### Calculated distance to the site's neighbours and change in volume per atom of point defects in crystals that contain oxygen

Here we compare 10 point defects in crystals that contain oxygen. For each one the table gives the distance to the site's neighbours and change in volume per atom. The values come from PBEsol calculations in VASP 6.6.1.

| crystal | crystal structure | defect | mean distance to neighbours (Å) | change in volume (%) |
|---|---|---|---|---|
| MgZnCdO3 | Cm | Al-doped, cell of 36 atoms | 1.800 | −0.4 |
| Li2NbBiO6 | R3 | Re-doped, cell of 40 atoms | 1.914 | 1.4 |
| K2ZrWO6 | P4/mmm | Al-doped, cell of 40 atoms | 1.985 | −2.7 |
| Si2SnO6 | C2 | Sb-doped, cell of 36 atoms | 1.985 | 1.3 |
| Ti2GaCuO6 | R3 | Mn-doped, cell of 40 atoms | 2.038 | 0.6 |
| WO3 | P4/nmm | 12.5% Bi | 2.039 | 2.6 |
| AgO | P4_2/mmc | 5% B, −0.8% biaxial strain in the (001) plane | 2.085 | 0.1 |
| CdO | wurtzite | 25% Ag, −1% biaxial strain in the (0001) plane | 2.164 | −2.0 |
| NaLiTaNbO6 | R3 | Ni-doped, cell of 40 atoms | 2.173 | −1.1 |
| ScAlO3 | R3c | 25% Pb | 2.322 | 11.4 |

The change in volume per atom of ScAlO3 with 25% Pb is 11.4 %. This is the largest value here. The smallest value belongs to Al-doped K2ZrWO6, at −2.7 %. The distance to the site's neighbours neither rises nor falls in any clear way with the change in volume per atom here.